Using UPET 0.3.1 with PET-OMat-S+D3(BJ), the change in volume per atom and distance to the site's neighbours were calculated for 9 point defects in crystals that contain sulfur, and the results are collected in the table below.

| crystal | crystal structure | defect | change in volume (%) | mean distance to neighbours (Å) |
|---|---|---|---|---|
| ZrHf3S8 | C2/m | 12.5% As | 0.75 | 2.7463 |
| TaCu3S4 | P-43m | Bi-doped, cell of 32 atoms | 1.33 | 2.7224 |
| Mo4Se3S5 | Cm | 25% Sc | 3.36 | 2.5532 |
| ZnS | wurtzite | 12.5% Te | 5.13 | 2.5467 |
| MoS2 | P6_3/mmc | Ta-doped, cell of 24 atoms | 0.61 | 2.4299 |
| ZnHgS2 | P3m1 | Ga-doped, cell of 36 atoms | −1.78 | 2.2956 |
| ZnCd3S4 | P3m1 | 6.25% P, −2.4% biaxial strain in the (0001) plane | 0.23 | 2.4091 |
| Al8Se5S3 | P3m1 | Zn-doped, cell of 48 atoms | −0.45 | 2.4644 |
| Sb2S3 | Pnma | I-doped, cell of 40 atoms | 2.18 | 3.0576 |

As a rough trend, the distance to the site's neighbours is larger for crystals whose change in volume per atom is larger. ZnS with 12.5% Te departs from this tendency: its change in volume per atom is larger than that of ZrHf3S8 with 12.5% As (5.13 % against 0.75 %), yet its distance to the site's neighbours is smaller (2.5467 Å against 2.7463 Å).